### Computed band gap and electron affinity of selected single layers that contain oxygen

Below are the band gap and electron affinity of 10 single layers that contain oxygen. None of these values is measured: each was calculated with r2SCAN+rVV10, using VASP 6.6.1. Each crystal structure was first relaxed with rev-vdW-DF2, and the calculations were then performed on the relaxed structures.

| crystal | band gap (eV) | electron affinity (eV) |
|---|---|---|
| HfSnO3 | 3.97 | 1.854 |
| SnPbO2 | 2.91 | 1.996 |
| GePbO2 | 2.70 | 2.173 |
| SnO | 3.35 | 2.405 |
| SnSO4 | 4.80 | 3.681 |
| Tl2O | 1.26 | 3.788 |
| CrClO | 1.51 | 4.936 |
| VClO | 0.17 | 5.437 |
| MoO3 | 1.96 | 6.894 |
| NiPtO4 | 0.73 | 7.007 |

SnSO4 has the largest band gap in the table, at 4.80 eV, whereas the smallest band gap belongs to VClO, at 0.17 eV. Crystals with a larger electron affinity tend to have a smaller band gap, although the trend is not perfect. The trend does not hold everywhere. Compare SnSO4 and SnPbO2, with an electron affinity of 3.681 eV and 1.996 eV respectively. Although SnSO4 has the larger electron affinity, its band gap of 4.80 eV is larger than the 2.91 eV found for SnPbO2. A further exception is MoO3 compared with Tl2O: MoO3 has the larger electron affinity (6.894 eV against 3.788 eV), yet its band gap is larger (1.96 eV against 1.26 eV). Averaged over the 4 crystals that contain tin, the band gap is 3.76 eV. The remaining crystals average 1.39 eV.